**Films with (10-10) faces and their band gap and ionisation energy**

What follows is a table of 6 films with (10-10) faces with their band gap and ionisation energy. None of the values is measured. All were calculated at the revPBE+D3(BJ) level using GPAW. The geometry of each crystal comes from an earlier relaxation with PBE.

```
crystal	crystal structure	film	band gap (eV)	ionisation energy (eV)
InP(10-10)	wurtzite	7.3 Å	1.32	5.088
Li4ICl3(10-10)	–	14 Å, I at the surface	3.70	5.433
Li4Cl3F(10-10)	–	14 Å, F at the surface	6.15	6.689
GaN(10-10)	wurtzite	11.2 Å	1.55	5.540
Li4BrCl3(10-10)	–	14 Å, Br at the surface	5.07	6.502
LiCl(10-10)	–	14 Å, Cl at the surface	5.99	7.092
```

The largest band gap in the table belongs to Li4Cl3F(10-10), at 6.15 eV, and the smallest to InP(10-10), at 1.32 eV. If we compare the band gap with the ionisation energy, we find that the two rise together for the most part. Li4ICl3(10-10) does not fit this tendency: its band gap is larger than that of GaN(10-10) (3.70 eV against 1.55 eV), yet its ionisation energy is lower (5.433 eV against 5.540 eV).